**Calculated minimum optical phonon frequency and elastic constant C11 of crystals that contain silicon**

The table lists 8 crystals that contain silicon with their minimum optical phonon frequency and elastic constant C11. All values were calculated with MACE-MPA-0 in MACE.

| crystal | structure | min. optical phonon at Γ (cm⁻¹) | C11 (GPa) |
|---|---|---|---|
| WSiO4 | F-43m | −92 | 70 |
| Co5Ru2Si2Ge2 | P3m1 | 61 | 298 |
| Si2Sn | I-4m2 | 74 | 112 |
| Ti2Pt2SiGe | R3m | 81 | 249 |
| BaPdSiGe2 | I4mm | 93 | 107 |
| TiCoSi2Ge2 | R3m | 136 | 161 |
| TaPtSi | half-Heusler | 151 | 295 |
| NiPdSi | half-Heusler | 169 | 142 |

For these crystals, the minimum optical phonon frequency and the elastic constant C11 do not seem to be related. Look for negative numbers in the frequency column. Each one is an imaginary frequency. A structure with such a frequency is not stable in this form.